Films that contain antimony: calculated surface energy, ionisation energy and minimum direct gap

For 9 films that contain antimony, the surface energy, ionisation energy and minimum direct gap given below were obtained from r2SCAN calculations performed with GPAW.

\begin{tabular}{lrrrrr}
\hline
crystal & crystal structure & film & surface energy (J/m²) & ionisation energy (eV) & minimum direct gap (eV) \\
\hline
AlInSbP(11-20) & R3m & 4.3 Å & 0.528 & 5.6 & 2.110 \\
Na3Sb(0001) & P6\_3/mmc & 19.1 Å & 0.295 & 2.9 & 1.015 \\
In2SbAs(11-20) & R3m & 8.9 Å & 0.455 & 5.0 & 1.009 \\
In3SbAsP(010) & Imm2 & 8.9 Å & 0.520 & 4.9 & 0.905 \\
InSb(110) & zinc blende & 11.5 Å & 0.454 & 4.8 & 0.886 \\
AlIn2Sb3(100) & I-4m2 & 6.8 Å & 0.540 & 4.9 & 0.880 \\
ZnSnSb2(110) & I-42d & 8.9 Å & 0.543 & 4.7 & 0.796 \\
In5Sb3P2(100) & Imm2 & 6.6 Å & 0.540 & 5.0 & 0.768 \\
Al2SbAs(11-20) & R3m & 6.3 Å & 0.728 & 5.3 & 0.407 \\
\hline
\end{tabular}

Crystals with a higher surface energy tend to have a smaller minimum direct gap. An exception is AlInSbP(11-20): its surface energy (0.528 J/m²) is higher than that of InSb(110) (0.454 J/m²), yet its minimum direct gap (2.110 eV) is larger than that of InSb(110) (0.886 eV). The mean minimum direct gap is 1.261 eV for the 3 crystals that contain phosphorus and 0.832 eV for the rest of the set. Of all entries, AlInSbP(11-20) shows the largest minimum direct gap, 2.110 eV, and Al2SbAs(11-20) the smallest, 0.407 eV.